**Point defects in crystals that contain carbon: change in volume per atom and distance to the site's neighbours**

UPET was used with PET-OMat-S to calculate change in volume per atom and distance to the site's neighbours. The calculations cover 7 point defects in crystals that contain carbon. The table below gives the results.

```json
[
  {"crystal": "ZrHf2CN2", "crystal structure": "I4mm", "defect": "25% Ti", "change in volume (%)": -2.3, "mean distance to neighbours (Å)": 2.2649},
  {"crystal": "SnC", "crystal structure": "Pnnm", "defect": "12.5% As", "change in volume (%)": -2.2, "mean distance to neighbours (Å)": 2.1476},
  {"crystal": "In2CS", "crystal structure": "R3m", "defect": "Si-doped, cell of 52 atoms", "change in volume (%)": -0.8, "mean distance to neighbours (Å)": 1.8019},
  {"crystal": "Si5C3", "crystal structure": "P-43m", "defect": "Mn-doped, cell of 32 atoms", "change in volume (%)": -0.4, "mean distance to neighbours (Å)": 2.1904},
  {"crystal": "Hf2Ta3C5", "crystal structure": "R-3m", "defect": "20% O", "change in volume (%)": 0.3, "mean distance to neighbours (Å)": 2.3726},
  {"crystal": "SiC", "crystal structure": "R3m", "defect": "4.76% B", "change in volume (%)": 1.1, "mean distance to neighbours (Å)": 1.9459},
  {"crystal": "Ti2CN", "crystal structure": "R-3m", "defect": "Zr-doped, cell of 28 atoms", "change in volume (%)": 2.2, "mean distance to neighbours (Å)": 2.2209}
]
```

The largest distance to the site's neighbours in the table is that of Hf2Ta3C5 with 20% O, 2.3726 Å. The smallest is that of Si-doped In2CS, 1.8019 Å. Knowing the change in volume per atom of a crystal in this table says little about its distance to the site's neighbours.